Lattice parameter c, mean nearest-neighbour distance and band gap for a set of crystals of space group I-42d

We calculate the lattice parameter c, mean nearest-neighbour distance and band gap of 9 crystals of space group I-42d. We use N12 and run the calculations in VASP. The table below shows the results. No calculation gives the mean atomic mass. We take it from the formula.

```
crystal    c (Å)  mean nearest-neighbour distance (Å)  band gap (eV)  mean atomic mass (u)
AgGaS2   10.4152                               2.3361           1.45                 60.43
Zn2SeS   10.9925                               2.3559           1.96                 60.45
AlInP2   11.1966                               2.3891           1.89                 50.94
ZnGeAs2  11.1670                               2.4372           0.21                 71.96
Mg2SeS   11.4594                               2.4588           3.14                 39.91
GaAgSe2  11.0720                               2.4733           0.44                 83.88
Cd2SeS   11.9218                               2.5589           0.93                 83.96
Hg2SeS   12.0724                               2.5930           0.00                128.05
MgHgTe2  13.0464                               2.7939           0.80                120.02
```

At the top of the lattice parameter c scale stands MgHgTe2, with 13.0464 Å. At the bottom stands AgGaS2, with 10.4152 Å. Crystals with a larger lattice parameter c mostly have a larger mean nearest-neighbour distance as well. GaAgSe2 has a lattice parameter c of 11.0720 Å and a mean nearest-neighbour distance of 2.4733 Å. AlInP2 has a larger lattice parameter c, 11.1966 Å. Its mean nearest-neighbour distance, 2.3891 Å, is nonetheless smaller. This pair goes against the trend. Go down the group in the series Zn2SeS 10.9925 Å, Cd2SeS 11.9218 Å, Hg2SeS 12.0724 Å. The lattice parameter c goes up step by step.